For 11 crystals of four elements, the minimum direct gap, density and mean nearest-neighbour distance were calculated with r2SCAN using the unnamed code and are given below. The column of mean atomic mass is derived from the formula alone.

```json
[
  {"crystal": "MgHfAl2O6", "structure": "R32", "minimum direct gap (eV)": 4.5, "density (g/cm³)": 6.26, "mean atomic mass (u)": 35, "mean nearest-neighbour distance (Å)": 1.9038},
  {"crystal": "Li3Al2GaO6", "structure": "C2/m", "minimum direct gap (eV)": 6.4, "density (g/cm³)": 4.02, "mean atomic mass (u)": 20, "mean nearest-neighbour distance (Å)": 1.9608},
  {"crystal": "Ba2LaSbO6", "structure": "R-3", "minimum direct gap (eV)": 4.9, "density (g/cm³)": 6.49, "mean atomic mass (u)": 63, "mean nearest-neighbour distance (Å)": 2.1917},
  {"crystal": "Ba2SrSn3O9", "structure": "Cmmm", "minimum direct gap (eV)": 2.0, "density (g/cm³)": 6.89, "mean atomic mass (u)": 57, "mean nearest-neighbour distance (Å)": 2.2167},
  {"crystal": "Al4As2PN", "structure": "R3m", "minimum direct gap (eV)": 0.2, "density (g/cm³)": 3.32, "mean atomic mass (u)": 38, "mean nearest-neighbour distance (Å)": 2.2256},
  {"crystal": "SrZr2SnO6", "structure": "P4/mmm", "minimum direct gap (eV)": 3.3, "density (g/cm³)": 5.64, "mean atomic mass (u)": 48, "mean nearest-neighbour distance (Å)": 2.2421},
  {"crystal": "La2Mn2Se2O3", "structure": "I4/mmm", "minimum direct gap (eV)": 1.6, "density (g/cm³)": 6.09, "mean atomic mass (u)": 66, "mean nearest-neighbour distance (Å)": 2.3664},
  {"crystal": "Al6SbAsP4", "structure": "Cm", "minimum direct gap (eV)": 1.5, "density (g/cm³)": 3.01, "mean atomic mass (u)": 40, "mean nearest-neighbour distance (Å)": 2.4007},
  {"crystal": "ZnAlGaSe4", "structure": "I-4", "minimum direct gap (eV)": 2.5, "density (g/cm³)": 4.68, "mean atomic mass (u)": 68, "mean nearest-neighbour distance (Å)": 2.4150},
  {"crystal": "Tl3AsSe2S", "structure": "Cm", "minimum direct gap (eV)": 1.0, "density (g/cm³)": 7.08, "mean atomic mass (u)": 125, "mean nearest-neighbour distance (Å)": 2.6454},
  {"crystal": "Cs2ScAgCl6", "structure": "Fm-3m", "minimum direct gap (eV)": 3.7, "density (g/cm³)": 3.65, "mean atomic mass (u)": 63, "mean nearest-neighbour distance (Å)": 2.7622}
]
```

A higher mean atomic mass mostly goes with a larger mean nearest-neighbour distance. Ba2LaSbO6 departs from this trend: its mean atomic mass of 63 u exceeds the 40 u of Al6SbAsP4, yet its mean nearest-neighbour distance of 2.1917 Å is smaller than the 2.4007 Å of Al6SbAsP4. A further exception is ZnAlGaSe4: its mean atomic mass is higher than that of Cs2ScAgCl6 (68 u against 63 u), yet its mean nearest-neighbour distance is smaller (2.4150 Å against 2.7622 Å). With 2.7622 Å, Cs2ScAgCl6 shows the largest mean nearest-neighbour distance. MgHfAl2O6 shows the smallest, with 1.9038 Å.

Not all of these crystals are known to be synthesisable, and calculations alone cannot settle the question. Some exist only on paper.